## Crystals of space group Pmmn, calculated mean nearest-neighbour distance and density

For 16 crystals of space group Pmmn, the mean nearest-neighbour distance and density were calculated with r2SCAN in the unnamed code and are given in the table.

| crystal | mean nearest-neighbour distance (Å) | density (g/cm³) |
|---|---|---|
| LiSbSe2 | 2.749 | 5.09 |
| CoRuSi4 | 2.283 | 5.54 |
| Ag2SiO3 | 1.831 | 6.31 |
| Sr2CdWO6 | 2.088 | 6.74 |
| Ti2SiC | 2.186 | 4.26 |
| Nb2CN | 2.187 | 7.96 |
| InAu3 | 2.908 | 15.92 |
| HfZnBi | 2.943 | 10.18 |
| Hf2CN | 2.269 | 13.19 |
| SrCu2O3 | 2.008 | 5.51 |
| CoNiSi4 | 2.291 | 5.03 |
| OsB2 | 1.937 | 12.82 |
| TiTaC2 | 2.185 | 9.86 |
| HfVNi4 | 2.473 | 10.19 |
| Ti2CN | 2.124 | 5.16 |
| CdCo2O4 | 1.942 | 6.61 |

Mean nearest-neighbour distance does not follow density in any clear way across these crystals. Averaged over the 4 crystals that contain silicon, the density is 5.29 g/cm³. For the remaining crystals it is 9.10 g/cm³.